## Debye temperature and mean nearest-neighbour distance of crystals that contain molybdenum

These are calculated values, not measured ones: Debye temperature and mean nearest-neighbour distance for 13 crystals that contain molybdenum, computed with CHGNet 0.3.0 using the chgnet package. The mean atomic mass is not a calculated result. It follows directly from the chemical formula.

```
crystal	structure	mean atomic mass (u)	elastic Debye temperature (K)	mean nearest-neighbour distance (Å)
W3Mo	P4/mmm	162	249	2.757
Ru3Mo	Cu3Au type	100	242	2.729
MoTeS	F-43m	85	85	2.530
ReMoN2O2	Pc	57	358	2.000
MoC	rock salt	54	197	2.189
W3MoO12	Im-3m	52	534	1.928
W3MoO12	Cm	52	376	1.844
In6MoO12	R-3	51	344	2.051
Re2MoO9	Cmmm	51	502	1.898
W2MoO9	P-3m1	51	532	1.927
Mg2TaMoO6	R3	42	425	2.021
CsScMo2O8	P-3m1	41	220	1.949
Al3WMo2O12	C2/m	36	514	1.937
```

There is a tendency for the Debye temperature to be lower where the mean nearest-neighbour distance is larger. W3Mo has a larger mean nearest-neighbour distance than MoC (2.757 Å vs. 2.189 Å), yet the Debye temperature of W3Mo is higher: 249 K vs. 197 K. Compare W3MoO12 (Im-3m) and CsScMo2O8: almost equal in mean nearest-neighbour distance (1.928 Å vs. 1.949 Å), yet the Debye temperature differs clearly (534 K vs. 220 K).